For 19 crystals that contain zirconium, the table reports entropy at 298 K and volume per atom as obtained from calculations with PBEsol. These calculations were carried out in VASP. The column of mean atomic masses is derived from the formulas, not from the calculations.

| crystal | structure | entropy at 298 K (J/(K·mol of atoms)) | mean atomic mass (u) | volume per atom (Å³) |
|---|---|---|---|---|
| ZrV2B6 | R-3m | 12 | 28.7 | 8.56 |
| ZrTi3O8 | C222 | 18 | 30.2 | 12.06 |
| ScZr2B6 | R-3m | 11 | 32.5 | 10.01 |
| ZrBeSi | P6_3/mmc | 18 | 42.8 | 14.25 |
| ZrC | rock salt | 16 | 51.6 | 12.74 |
| Zr3NbC4 | Pm-3m | 17 | 51.8 | 12.25 |
| Zr4CN3 | Pm-3m | 18 | 52.4 | 12.03 |
| Lu2ZrB6 | R-3m | 15 | 56.2 | 10.60 |
| ZrIn3N4 | Pm-3m | 25 | 61.5 | 12.73 |
| ZrHfCo4Si4 | Cmmm | 23 | 61.8 | 13.06 |
| Zr3TaC4 | Pm-3m | 18 | 62.8 | 12.21 |
| Zr2HfC3 | I4/mmm | 18 | 66.2 | 12.56 |
| ZrGaNi2 | Heusler | 36 | 69.6 | 13.72 |
| ZrZnCu2 | Heusler | 36 | 70.9 | 14.39 |
| ZrPd2Si2 | I4/mmm | 30 | 72.0 | 15.56 |
| Zr3TiNi4Sn4 | P-43m | 31 | 85.9 | 18.23 |
| ZrHfNi2Sn2 | P-4m2 | 32 | 104.1 | 18.48 |
| ZrPt | Cmcm | 39 | 143.2 | 18.69 |
| ZrHg3 | Cu3Au type | 50 | 173.2 | 20.87 |

In most cases, a larger volume per atom goes with a higher entropy at 298 K. A counterexample is found in ZrBeSi and ZrIn3N4. With 14.25 Å³ against 12.73 Å³, ZrBeSi has the larger volume per atom. With 18 J/(K·mol of atoms) against 25 J/(K·mol of atoms), its entropy at 298 K is still lower than that of ZrIn3N4.